### Calculated density, minimum direct gap and volume per atom of crystals of space group Imm2

The table lists the density, minimum direct gap and volume per atom of 9 crystals of space group Imm2, as calculated with PBE in CP2K 2026.2.

```
crystal    density (g/cm³)  minimum direct gap (eV)  volume per atom (Å³)
Al2SnPbO6             7.06                     1.51                11.193
YGa3InN5              6.91                     0.54                11.609
ScGaInN3              6.48                     1.15                11.602
CaTi2PbO6             5.96                     2.22                12.241
BaCaZr2O6             5.24                     3.70                14.434
Zn3Se2S               4.74                     1.32                22.560
GaIn2AsP2             4.69                     0.25                25.723
Ga2InAsP2             4.56                     0.37                23.750
Ca6SiGeO2             2.89                     0.17                21.471
```

The volume per atom ranges from 11.193 Å³ for Al2SnPbO6 to 25.723 Å³ for GaIn2AsP2. Where the density is higher, the volume per atom is, as a rule, smaller. Against this trend, the volume per atom of GaIn2AsP2 (25.723 Å³) is larger than that of Ca6SiGeO2 (21.471 Å³), even though the density of GaIn2AsP2 (4.69 g/cm³) is higher than that of Ca6SiGeO2 (2.89 g/cm³). Density is given by the mean atomic mass divided by the volume per atom. For GaIn2AsP2, the larger volume per atom is more than offset by a mean atomic mass of 72.71 u, against 37.32 u for Ca6SiGeO2, so GaIn2AsP2 is denser than Ca6SiGeO2. Volumes obtained with PBE are usually slightly larger than measured ones, and densities are therefore slightly too low.